# A table of outward shift of the neighbours, maximum shift of a host atom and maximum gap near the Fermi level for point defects in crystals that contain tellurium

The outward shift of the neighbours, maximum shift of a host atom and maximum gap near the Fermi level given below for 12 point defects in crystals that contain tellurium come from calculations with LDA in SIESTA 5.4.2.

```
crystal      crystal structure                                                                 defect  mean outward shift of neighbours (Å)  max. shift of a host atom (Å)  max. gap near the Fermi level (eV)
Mo4TeSeS6                   Cm                       Se-on-S antisite (site 4 of 6), cell of 24 atoms                                  0.03                          0.032                                0.44
Mg3Cd3Te2S4                 Pm                             Te vacancy (site 1 of 2), cell of 47 atoms                                 −0.45                          0.805                                1.28
MgZnCdTe3                 P3m1                                    Zn-on-Mg antisite, cell of 24 atoms                                 −0.10                          0.129                                1.02
AsPTe3                       –                              Te-on-P antisite, sheet, cell of 30 atoms                                  0.23                          0.325                                0.47
MgHgTe2                    R3m            Hg-on-Te antisite (next to 1 Hg and 3 Mg), cell of 28 atoms                                 −0.16                          1.500                                0.55
MgTe                      Imm2  Te vacancy, +0.5% biaxial strain in the (110) plane, cell of 31 atoms                                 −0.41                          0.470                                1.89
Cd5Te2SeS2                 R3m                              S vacancy (site 2 of 2), cell of 29 atoms                                 −0.21                          0.869                                0.37
MoTeSe                   P-6m2                     Te-on-Mo antisite (next to 6 Se), cell of 24 atoms                                  0.16                          0.184                                0.29
Ge2SnTe2Se                P3m1                             Ge vacancy (6-fold site), cell of 23 atoms                                 −0.01                          0.454                                0.43
Cd2HgTe3                 I-4m2                                           Hg vacancy, cell of 29 atoms                                 −0.40                          0.397                                0.49
Mo2TeSeS2                 P3m1                      Te-on-Mo antisite (next to 6 S), cell of 24 atoms                                  0.16                          0.168                                0.29
BiSbTe3                   R-3m                                           Bi vacancy, cell of 29 atoms                                  0.01                          0.365                                0.34
```

Taken as a group, the 4 crystals that contain magnesium average 1.19 eV in maximum gap near the Fermi level, against 0.39 eV for all other entries. The outward shift of the neighbours tends to run against the maximum gap near the Fermi level, being smaller for most crystals whose maximum gap near the Fermi level is larger. The Te-on-P antisite in AsPTe3 and the Bi vacancy in BiSbTe3 go against this tendency: with a maximum gap near the Fermi level of 0.47 eV, the Te-on-P antisite in AsPTe3 exceeds the Bi vacancy in BiSbTe3 (0.34 eV) in this respect, yet its outward shift of the neighbours, 0.23 Å, is larger than that of the Bi vacancy in BiSbTe3, 0.01 Å.